### Films with (010) faces: band gap, electron affinity and surface energy

The table lists the band gap, electron affinity and surface energy of 10 films with (010) faces. All values were calculated with HSE06 in VASP.

| crystal | crystal structure | film | band gap (eV) | electron affinity (eV) | surface energy (J/m²) |
|---|---|---|---|---|---|
| NbAlO4(010) | P2_12_12 | 4.9 Å | 4.2 | 3.427 | 1.0 |
| Li2O(010) | Pnma | 4.6 Å | 3.7 | 1.068 | 0.8 |
| MgVO3(010) | Cmcm | 20.3 Å | 3.6 | 3.092 | 0.8 |
| Li3AlGa2O6(010) | Cm | 13.8 Å | 3.3 | 3.650 | 0.8 |
| Al4GaAsP4(010) | Cm | 3.9 Å | 2.9 | 3.494 | 0.7 |
| Cu2SiSeS2(010) | Imm2 | 5.5 Å | 1.7 | 3.774 | 0.3 |
| Ag2SiTe3(010) | Cmc2_1 | 11.4 Å | 1.5 | 4.014 | 0.2 |
| SnPb4TeSe4(010) | R3m | 8.7 Å | 1.4 | 3.376 | 0.2 |
| Sr2ZnBiP(010) | P2_1/m | 8.9 Å | 1.3 | 3.012 | 0.7 |
| Ag2SnTe2Se(010) | Cmc2_1 | 20.1 Å | 0.9 | 4.504 | 0.1 |

Of all entries, NbAlO4(010) shows the largest band gap (4.2 eV). The smallest band gap belongs to Ag2SnTe2Se(010) (0.9 eV). Where the band gap is larger, the surface energy is mostly higher too.

Ag2SiTe3(010) has a larger band gap than Sr2ZnBiP(010), at 1.5 eV against 1.3 eV. Yet its surface energy is lower, at 0.2 J/m² against 0.7 J/m². Split the table into the 4 crystals that contain oxygen and the rest. The mean band gap is 3.7 eV for the first group and 1.6 eV for the second.